Mean nearest-neighbour distance, formation energy and band gap for a set of crystals of four elements

The mean nearest-neighbour distance, formation energy and band gap in the following table were computed in SIESTA with AM05, for 9 crystals of four elements. The mean atomic mass column does not come from the calculations but from the chemical formula.

| crystal | structure | mean nearest-neighbour distance (Å) | mean atomic mass (u) | formation energy (eV/atom) | band gap (eV) |
|---|---|---|---|---|---|
| TiTa2NbO8 | C2/m | 2.0119 | 53 | -2.83 | 0.0 |
| Rb2KTa3O9 | P3m1 | 2.1318 | 60 | -2.71 | 2.1 |
| Ba2NbFeO6 | P4/mmm | 2.1416 | 52 | -2.63 | 0.0 |
| ZnCdSn2O6 | R3 | 2.0775 | 51 | -1.43 | 1.1 |
| Zr2TiVSi4 | Pmm2 | 2.5673 | 49 | -0.61 | 0.0 |
| Ti3TaZn2Si2 | Fmm2 | 2.7087 | 64 | -0.42 | 0.0 |
| Al2GaInP4 | P-4m2 | 2.4028 | 45 | -0.40 | 1.6 |
| KSrFe4As4 | C2/m | 2.4901 | 65 | -0.38 | 0.0 |
| ZnSiBiP | R3m | 2.4354 | 83 | 0.32 | 0.0 |

Crystals with a larger mean nearest-neighbour distance mostly have a higher formation energy as well. Compare Ti3TaZn2Si2 and ZnSiBiP: the mean nearest-neighbour distance is larger for Ti3TaZn2Si2 (2.7087 Å, against 2.4354 Å), but the formation energy is lower (-0.42 eV/atom, against 0.32 eV/atom).

A further case is Zr2TiVSi4 compared with Al2GaInP4. Their mean nearest-neighbour distance values are 2.5673 Å and 2.4028 Å, so the larger mean nearest-neighbour distance belongs to Zr2TiVSi4, while their formation energy values are -0.61 eV/atom and -0.40 eV/atom, which means the formation energy of Zr2TiVSi4 is lower. The mean nearest-neighbour distance ranges from 2.0119 Å for TiTa2NbO8 to 2.7087 Å for Ti3TaZn2Si2.